For 8 crystals that contain antimony, the table gives the densities of states near the Fermi level obtained from LDA calculations in PySCF. All calculations start from structures previously relaxed with PBE+D3(BJ). The mean atomic mass is not a calculated result but follows from the formula.

```
crystal            DOS within 0.2 eV of the Fermi level (states/eV per atom)  mean atomic mass (u)
AlSb (R-3m)                                                             0.42                    74
Al2B2Sb3P (P-6m2)                                                       0.40                    59
CuSbSe2 (P4mm)                                                          0.24                    86
AuSbPBr (P3m1)                                                          0.39                   107
Sb2Se (P4/nmm)                                                          0.45                   107
CuSbTe2 (P-4m2)                                                         0.19                   110
Sb4As3Br3 (C2/m)                                                        0.15                    95
In2SbBr (P-6m2)                                                         0.43                   108
```

Between the density of states near the Fermi level and the mean atomic mass, no clear relation can be seen in these results. Of all entries, Sb2Se shows the highest density of states near the Fermi level and Sb4As3Br3 the lowest, with 0.45 states/eV per atom and 0.15 states/eV per atom respectively.